Computed electron affinity and minimum direct gap for films with (100) faces

I computed the electron affinity and minimum direct gap of 10 films with (100) faces at the PBE level with CP2K, and the table below summarizes the values.

```
crystal          crystal structure                   film  electron affinity (eV)  minimum direct gap (eV)
GeSnO4(100)                P-42_1m                  7.0 Å                     6.3                    1.665
MgSiN2(100)                 Pna2_1                  5.3 Å                     2.6                    2.365
CsNa2BO3(100)                    –  9 Å, O at the surface                     2.3                    1.738
Mg2Zn3O5(100)                 C2/m                  6.8 Å                     3.9                    1.944
SrI2(100)                     Pnma                 12.6 Å                     2.3                    3.834
Lu2Si3N4O3(100)            P-42_1m                 11.4 Å                     3.3                    1.492
Na3PSe4(100)               P-42_1c                 18.4 Å                     4.1                    1.225
LiP5(100)                   Pna2_1                 15.7 Å                     4.0                    0.852
Al3AsP2(100)                  Imm2                 11.8 Å                     4.5                    1.417
SrBrF(100)                  P4/nmm                  4.2 Å                     2.5                    4.763
```

As a rule, though with some exceptions, I find a smaller electron affinity for crystals whose minimum direct gap is larger. The tendency does not hold for GeSnO4(100) and LiP5(100). The minimum direct gap of GeSnO4(100) is larger (1.665 eV, against 0.852 eV for LiP5(100)). Its electron affinity is larger (6.3 eV, against 4.0 eV).